### Computed ionisation energy and surface energy of selected films that contain antimony

The following ionisation energy and surface energy of 11 films that contain antimony come from calculations I ran in Quantum ESPRESSO 7.5 with PBEsol.

| crystal | crystal structure | film | ionisation energy (eV) | surface energy (J/m²) |
|---|---|---|---|---|
| BaTiNi2Sb2(11-20) | R3m | 6.4 Å | 3.64 | 1.111 |
| KSbO3(11-20) | R-3 | 10.8 Å | 6.43 | 0.680 |
| Al3GaSb3P(010) | Cm | 8.5 Å | 4.97 | 0.608 |
| AlGa4Sb2As3(11-20) | R3m | 8.3 Å | 4.85 | 0.567 |
| AlGa4Sb5(11-20) | R3m | 8.7 Å | 4.60 | 0.552 |
| Ga2InSb3(100) | Imm2 | 6.6 Å | 4.60 | 0.529 |
| Al4GaSb3P2(11-20) | R3m | 4.2 Å | 5.34 | 0.522 |
| Ca2SbCl(11-20) | P3m1 | 11.4 Å | 3.99 | 0.512 |
| Ga4CdSb4S(11-20) | R3m | 8.6 Å | 4.78 | 0.497 |
| In5Sb2As3(11-20) | R3m | 6.6 Å | 4.78 | 0.491 |
| Ga2In3Sb2As3(11-20) | R3m | 4.3 Å | 5.02 | 0.405 |

In this set, knowing the ionisation energy of a crystal tells little about its surface energy. Taking only the 7 crystals that contain gallium, the mean surface energy is 0.526 J/m², compared with 0.699 J/m² for all other entries. I find the largest value of surface energy for BaTiNi2Sb2(11-20), 1.111 J/m², and the smallest for Ga2In3Sb2As3(11-20), 0.405 J/m².